Below are distance to the site's neighbours and change in volume per atom for 13 point defects in crystals that contain carbon. All values come from PBEsol calculations run in CP2K.

| crystal | crystal structure | defect | mean distance to neighbours (Å) | change in volume (%) |
|---|---|---|---|---|
| Si5GeC4 | I-4m2 | 25% P | 2.2218 | 22.6 |
| TiSiC2 | P6_3mc | 25% Sb | 2.1652 | 6.8 |
| Si4GeC3 | P-4m2 | P-doped, cell of 32 atoms | 2.2250 | 3.6 |
| SiGePbC | P3m1 | 25% As, −2.4% biaxial strain in the (0001) plane | 2.4923 | 3.4 |
| Si7GeC8 | P3m1 | 14.3% Ga | 2.0019 | 2.3 |
| SiC | R-3m | 12.5% Ga | 2.0152 | 1.6 |
| TaSiC2 | P3m1 | 16.7% Al | 2.0003 | 1.5 |
| ZnSnTeC | I2_12_12_1 | 25% Sb, −1% biaxial strain in the (001) plane | 2.2583 | 0.9 |
| Si5SnC6 | P3m1 | 5% Ga | 2.0241 | 0.7 |
| TaC | rock salt | Sc-doped, cell of 54 atoms | 2.2460 | 0.2 |
| Ti2SnC | P6_3/mmc | In-doped, +1.6% biaxial strain in the (0001) plane, cell of 32 atoms | 3.0831 | 0.2 |
| Ti2Si3C5 | R3m | 20% N | 1.9516 | −1.6 |
| GeSn4C3 | P-43m | 25% Ga | 2.1636 | −6.8 |

Across these crystals, the change in volume per atom varies without a clear dependence on the distance to the site's neighbours. The distance to the site's neighbours hardly separates Si5GeC4 with 25% P (2.2218 Å) from P-doped Si4GeC3 (2.2250 Å), while the change in volume per atom does, with 22.6 % against 3.6 %.